The following values of the surface energy and work function refer to 7 films that contain hafnium and were obtained from LDA calculations performed with Quantum ESPRESSO.

| crystal | crystal structure | film | surface energy (J/m²) | work function (eV) |
|---|---|---|---|---|
| Hf2Si(101) | I4/mcm | 4.0 Å | 2.45 | 3.873 |
| HfTiC2(11-20) | R-3m | 6.3 Å | 3.90 | 3.659 |
| ZrHf2C3(001) | Immm | 4.9 Å | 4.18 | 3.956 |
| Hf2Cu(110) | I4/mmm | 8.8 Å | 2.22 | 4.221 |
| ZrHfC2(110) | P4/mmm | 6.9 Å | 2.07 | 4.120 |
| HfTiGe2(010) | Amm2 | 3.8 Å | 2.01 | 4.285 |
| Zr2HfS6(11-20) | P-3m1 | 4.7 Å | 0.23 | 5.218 |

For most pairs of crystals in the table, the one with the larger work function has the lower surface energy. The tendency does not hold for ZrHf2C3(001) and Hf2Si(101). With a work function of 3.956 eV, ZrHf2C3(001) exceeds Hf2Si(101) (3.873 eV) in this respect, but its surface energy of 4.18 J/m² is higher than that of Hf2Si(101), which is 2.45 J/m².